The table below lists the Debye temperature and Poisson's ratio of 6 crystals that contain tellurium, all calculated with LDA in SIESTA 5.4.2.

```json
[
  {"crystal": "Cd3TeS2", "structure": "P3m1", "elastic Debye temperature (K)": 184, "Poisson's ratio": 0.395},
  {"crystal": "Hg3Te2Se", "structure": "I-4m2", "elastic Debye temperature (K)": 139, "Poisson's ratio": 0.385},
  {"crystal": "ZnCd2Hg2Te5", "structure": "Imm2", "elastic Debye temperature (K)": 155, "Poisson's ratio": 0.365},
  {"crystal": "Mg3CdTe3Se", "structure": "Pmm2", "elastic Debye temperature (K)": 188, "Poisson's ratio": 0.361},
  {"crystal": "Pb3TeSeS", "structure": "P3m1", "elastic Debye temperature (K)": 213, "Poisson's ratio": 0.269},
  {"crystal": "Sc2Te3", "structure": "R-3m", "elastic Debye temperature (K)": 224, "Poisson's ratio": 0.239}
]
```

Debye temperature runs from 139 K for Hg3Te2Se up to 224 K for Sc2Te3. By and large, the Poisson's ratio falls as the Debye temperature rises. Crystals whose Debye temperature is higher tend to have a Poisson's ratio that is lower. Compare Cd3TeS2 and Hg3Te2Se. Although Cd3TeS2 has the higher Debye temperature (184 K, with 139 K for Hg3Te2Se), its Poisson's ratio is higher, at 0.395 against 0.385.